# Results for crystals that contain selenium: effective hole mass and band gap

We calculated effective hole mass and band gap for 10 crystals that contain selenium. The runs used PBE+D3(BJ) in GPAW. Results are in the table.

\begin{tabular}{lrrr}
\hline
crystal & structure & hole mass (mₑ) & band gap (eV) \\
\hline
Hf5Se4S6 & Cm & 0.55 & 0.5 \\
W4TeSe7 & Cm & 0.89 & 0.8 \\
Se8S & P1 & 0.26 & 0.6 \\
Sb4TeSe3S2 & Cm & 0.21 & 0.3 \\
W2TeSe3 & C2/m & 0.97 & 0.7 \\
Al2Ga6TeSe7 & P3m1 & 0.28 & 0.5 \\
ZrSn2Se5S & P3m1 & 0.55 & 0.4 \\
Mo4SeS7 & Cm & 0.75 & 0.7 \\
W2Se3S & P2/m & 0.81 & 0.8 \\
Hf5Se2S8 & P-3m1 & 0.31 & 0.4 \\
\hline
\end{tabular}

The effective hole mass of W2TeSe3 is the largest in the set (0.97 mₑ). The effective hole mass of Sb4TeSe3S2 is the smallest (0.21 mₑ). In most cases, a larger effective hole mass goes with a larger band gap. An exception: ZrSn2Se5S has a larger effective hole mass than Se8S (0.55 mₑ, 0.26 mₑ), but a smaller band gap (0.4 eV, 0.6 eV). For crystals that contain tungsten (3 of them), the average effective hole mass is 0.89 mₑ. For the others it is 0.42 mₑ.